Using GPAW 26.7.0 with HSE06@PBE, we computed the minimum direct gaps of 11 crystals that contain zirconium. The table summarizes the results. Structural relaxation was done separately, with r2SCAN. Unlike the other columns, the mean atomic mass follows directly from the formula.

| crystal | mean atomic mass (u) | minimum direct gap (eV) |
|---|---|---|
| Zr2Si3O10 (Imm2) | 28.45 | 6.9 |
| Zr2SiGeO8 (I-4) | 34.26 | 6.3 |
| ZrHfO4 (Pmmn) | 55.62 | 6.3 |
| Zr3HfO8 (P4/mmm) | 48.35 | 5.4 |
| Ba2ZrO4 (I4/mmm) | 61.41 | 5.2 |
| MgZr2ZnO6 (Cm) | 36.81 | 4.8 |
| PbZrO3 (Amm2) | 69.28 | 4.0 |
| PbZrO3 (P4mm) | 69.28 | 3.7 |
| Zr3Ge3N8 (P-6) | 43.12 | 2.8 |
| ZrSnSe2S2 (P-4) | 72.00 | 2.2 |
| BaZrS3 (Pnma) | 64.95 | 1.7 |

Crystals with a larger minimum direct gap tend to have a lower mean atomic mass. ZrHfO4 runs against this trend: its minimum direct gap is larger than that of MgZr2ZnO6 (6.3 eV against 4.8 eV), yet its mean atomic mass, at 55.62 u, is higher than the 36.81 u of MgZr2ZnO6.